The table below lists the calculated density and volume per atom of 12 elemental crystals, obtained with r2SCAN in VASP.

```
crystal,structure,density (g/cm³),volume per atom (Å³)
Re,R-3m,20.8,14.86
W,R-3m,18.6,16.40
Ga,R-3m,6.1,18.99
Cu,diamond,5.8,18.16
Br,I4/mmm,4.4,29.86
Si,Pm-3n,3.3,14.20
Sc,I4/mmm,3.0,25.15
Sr,Cmce,2.5,57.10
Si,Cmm2,2.3,20.17
Cs,bcc,1.8,122.48
Mg,R-3m,1.8,22.58
Na,Pnma,1.0,39.80
```

Looking down the table, the crystals with a higher density mostly show a smaller volume per atom. Still, there are departures from the trend, such as Ga and Si (Pm-3n). Here Ga has the higher density, at 6.1 g/cm³ against 3.3 g/cm³, while its volume per atom is larger, at 18.99 Å³ against 14.20 Å³. Although the atoms of Ga take up more room than those of Si (Pm-3n), Ga is denser. Its mean atomic mass of 69.72 u, compared with 28.09 u for Si (Pm-3n), explains this fully, because density is mean atomic mass over volume per atom. Likewise, the density of Br (4.4 g/cm³) is higher than that of Si (Cmm2) (2.3 g/cm³), even though the volume per atom of Br is larger: 29.86 Å³ against 20.17 Å³. The larger volume per atom of Br would on its own make it less dense than Si (Cmm2). What tips the balance is atomic mass: the atoms of Br weigh 79.90 u on average, against 28.09 u for Si (Cmm2). With density given by mean atomic mass over volume per atom, that difference accounts for the result. The largest volume per atom in the table belongs to Cs (122.48 Å³), and the smallest to Si (Pm-3n) (14.20 Å³).